# Results for films with (11-20) faces: ionisation energy, band gap and electron affinity

This table holds the calculated ionisation energy, band gap and electron affinity of 10 films with (11-20) faces. The calculations were done in VASP 6.6.1 at the HSEsol level. All calculations start from structures relaxed beforehand with PBE.

```
crystal            crystal structure             film  ionisation energy (eV)  band gap (eV)  electron affinity (eV)
Al5As4P(11-20)                   R3m            8.0 Å                    5.93            1.8                   4.098
Si3SnC4(11-20)                   R3m            6.4 Å                    5.78            1.2                   4.533
In2SbAs(11-20)                  P3m1            4.5 Å                    5.61            2.1                   3.458
InCuO2(11-20)               P6_3/mmc            8.4 Å                    5.54            1.4                   4.113
Al2CS(11-20)                     R3m            6.9 Å                    5.38            1.9                   3.496
GaInSbAs(11-20)                  R3m            8.8 Å                    5.17            1.3                   3.825
Si5Ge(11-20)                    P3m1  7.8 Å, H-capped                    5.14            1.8                   3.342
NaCrSe2(11-20)                  R-3m            7.6 Å                    5.10            1.0                   4.111
GeSn2Te2Se(11-20)               P3m1            6.5 Å                    5.09            0.9                   4.152
GaInSb2(11-20)                   R3m            9.1 Å                    5.01            1.1                   3.857
```

Looking at the band gap column, the values range from 0.9 eV for GeSn2Te2Se(11-20) up to 2.1 eV for In2SbAs(11-20). Crystals with a larger electron affinity mostly have a smaller band gap.

An exception: InCuO2(11-20) has an electron affinity of 4.113 eV and GaInSb2(11-20) one of 3.857 eV, so the electron affinity of InCuO2(11-20) is larger. Even so, the band gap of InCuO2(11-20) (1.4 eV) is larger than that of GaInSb2(11-20) (1.1 eV). Compare Al5As4P(11-20) and NaCrSe2(11-20): with an electron affinity of 4.098 eV and 4.111 eV, they are very close, yet the band gap is 1.8 eV for one and 1.0 eV for the other.